# Calculated density and lattice parameter c of crystals of space group P-6m2 that contain sulfur

For 9 crystals of space group P-6m2 that contain sulfur, the table gives the density and lattice parameter c, all calculated in VASP at the optB86b-vdW level.

| crystal | density (g/cm³) | c (Å) |
|---|---|---|
| NbTeS | 6.220 | 13.1930 |
| TaTeS | 8.390 | 13.3430 |
| WTeS | 8.884 | 13.3156 |
| TiTeS | 5.121 | 13.0152 |
| GaInS2 | 4.283 | 15.9674 |
| NbWS4 | 6.006 | 12.2642 |
| WMoSe2S2 | 7.245 | 12.7235 |
| ReMoSe2S2 | 7.466 | 12.8471 |
| NbFeSe2S2 | 5.450 | 11.9417 |

The density doesn't follow the lattice parameter c in any obvious pattern across this table. The 3 crystals that contain niobium have a mean lattice parameter c of 12.4663 Å, the others one of 13.5353 Å.